Computed outward shift of the neighbours, maximum shift of a host atom and maximum atomic spin moment of point defects in crystals that contain indium

The values of outward shift of the neighbours, maximum shift of a host atom and maximum atomic spin moment in the table come from r2SCAN calculations in VASP on 7 point defects in crystals that contain indium.

```
crystal	crystal structure	defect	mean outward shift of neighbours (Å)	max. shift of a host atom (Å)	max. spin moment of an atom (μB)
GaInN2	R3m	Ga vacancy, cell of 27 atoms	0.32	0.43	0.57
GaInO3	R3c	Ga vacancy, cell of 39 atoms	0.20	0.30	0.52
ScGa2InO6	R3	Ga vacancy (site 1 of 2), cell of 39 atoms	0.22	0.32	0.52
InAlN2	P3m1	Al vacancy, cell of 35 atoms	0.37	0.40	0.49
Ga2In3As2P3	R3m	Ga vacancy (next to 3 As and 1 P), cell of 29 atoms	-0.10	0.15	0.28
AlInP2	P-4m2	P vacancy (next to 4 Al), cell of 31 atoms	-0.12	0.15	0.05
InAgS2	I-42d	In-on-Ag antisite, cell of 32 atoms	0.25	0.27	0.00
```

The Al vacancy in InAlN2 shows the largest outward shift of the neighbours in the table (0.37 Å), while the P vacancy in AlInP2 shows the smallest (-0.12 Å). Crystals with a larger maximum shift of a host atom mostly have a larger outward shift of the neighbours as well. An exception is the Ga vacancy in GaInN2, whose maximum shift of a host atom of 0.43 Å is larger than that of the Al vacancy in InAlN2 (0.40 Å), while its outward shift of the neighbours, 0.32 Å, is smaller than that of the Al vacancy in InAlN2, 0.37 Å.